For 16 crystals with the cubic Laves structure we ran r2SCAN calculations in the unnamed code. The table shows the resulting Poisson's ratio, lattice parameter a, density and elastic constant C12.

| crystal | Poisson's ratio | a (Å) | density (g/cm³) | C12 (GPa) |
|---|---|---|---|---|
| ThMg2 | 0.327 | 8.5514 | 5.962 | 34.09 |
| LaAl2 | 0.217 | 8.1326 | 4.763 | 32.15 |
| YAl2 | 0.191 | 7.8535 | 3.918 | 33.34 |
| ThPt2 | 0.328 | 7.8003 | 17.415 | 146.65 |
| MgAg2 | 0.348 | 7.7352 | 6.890 | 66.87 |
| ThIr2 | 0.334 | 7.6749 | 18.115 | 177.67 |
| YZn2 | 0.255 | 7.6699 | 6.467 | 50.67 |
| LaRh2 | 0.351 | 7.6510 | 10.225 | 125.21 |
| NaPt2 | 0.269 | 7.5072 | 12.972 | 100.93 |
| ZrZn2 | 0.279 | 7.3397 | 7.458 | 74.52 |
| ThNi2 | 0.357 | 7.2751 | 12.055 | 115.89 |
| NaCu2 | 0.277 | 7.1413 | 5.474 | 48.78 |
| NbZn2 | 0.241 | 7.0695 | 8.409 | 86.82 |
| LuNi2 | 0.318 | 7.0031 | 11.308 | 114.20 |
| HfNi2 | 0.291 | 6.8646 | 12.151 | 137.49 |
| ZrCo2 | 0.296 | 6.8402 | 8.679 | 150.01 |

- The highest density in the table belongs to ThIr2 (18.115 g/cm³). The lowest density belongs to YAl2 (3.918 g/cm³).
- Crystals with a higher density tend to have a higher elastic constant C12 as well, though not in every case.
- An example that breaks the pattern: NaPt2 (density 12.972 g/cm³, elastic constant C12 100.93 GPa) and ZrCo2 (density 8.679 g/cm³, elastic constant C12 150.01 GPa). Although the density of NaPt2 is higher, its elastic constant C12 is lower.
- The 4 crystals that contain thorium have a mean density of 13.387 g/cm³. For the others the mean is 8.226 g/cm³.